# Table of density of states near the Fermi level and formation energy for crystals that contain cobalt

Below are 8 crystals that contain cobalt. For each one, VASP 6.6.1 calculations at the MS1 level give the density of states near the Fermi level and formation energy shown.

| crystal | structure | DOS within 0.2 eV of the Fermi level (states/eV per atom) | formation energy (eV/atom) |
|---|---|---|---|
| ZrCo2Si2 | I4/mmm | 0.39 | -0.75 |
| CoSn | P6/mmm | 0.40 | -0.14 |
| VCo2Si2 | I4/mmm | 0.50 | -0.26 |
| CoMo | Pmma | 0.83 | 0.08 |
| CoPb | P6/mmm | 0.50 | 0.31 |
| CoNi | P4/mmm | 0.67 | -0.07 |
| CoSb | P6/mmm | 0.49 | -0.05 |
| TiCo2Si2 | I4/mmm | 0.46 | -0.55 |

As the formation energy rises, the density of states near the Fermi level tends to rise too. Compare CoPb and CoNi: the formation energy is 0.31 eV/atom for CoPb and -0.07 eV/atom for CoNi, while the density of states near the Fermi level is 0.50 states/eV per atom and 0.67 states/eV per atom. So CoPb has the higher formation energy but a lower density of states near the Fermi level. If you average the density of states near the Fermi level over the 3 crystals that contain silicon, you get 0.45 states/eV per atom. For the remaining crystals you get 0.58 states/eV per atom. Of all entries, CoMo shows the highest density of states near the Fermi level (0.83 states/eV per atom) and ZrCo2Si2 the lowest (0.39 states/eV per atom).